## Calculated volumes per atom of crystals that contain aluminium

The following table holds calculated volumes per atom for 18 crystals that contain aluminium. The calculations used PET-MAD-S 1.6 and were run in UPET 0.3.1. Mean atomic masses are given by the formula of each crystal and are not calculated results.

```
crystal    structure  mean atomic mass (u)  volume per atom (Å³)
Al5GaSb6        P3m1                    78                 29.44
Al3In2As5         C2                    69                 24.93
Al5InAs5P         Pm                    55                 23.35
Al5As4P           Cm                    47                 22.43
AlGaAsP       Pmc2_1                    51                 21.64
AlGa2InP4      P-42m                    51                 21.61
AlSiP            R3m                    29                 20.57
Cs3AlF6        Fm-3m                    54                 19.79
AlGaSbN           Cm                    58                 18.38
Li3Al2          R-3m                    15                 16.35
Al4Cu         I4/mmm                    34                 14.77
Ti5Al2C3        R-3m                    33                 13.22
Sr2TaAlO6     P4/mmm                    48                 11.98
Al2InN3        I-4m2                    35                 11.98
YAlN2           R-3m                    36                 11.38
LaAlO3          Imma                    43                 10.80
ScAl3B2N6         Cm                    19                 10.21
MgAl2O4          R3m                    20                  9.37
```

- In most cases, where the volume per atom is larger, the mean atomic mass is higher too.
- AlSiP and Sr2TaAlO6 go against this tendency: AlSiP has the larger volume per atom of the two (20.57 Å³ against 11.98 Å³), yet its mean atomic mass, 29 u, is lower than that of Sr2TaAlO6, 48 u.
- No crystal here exceeds Al5GaSb6 in volume per atom, and none falls below MgAl2O4.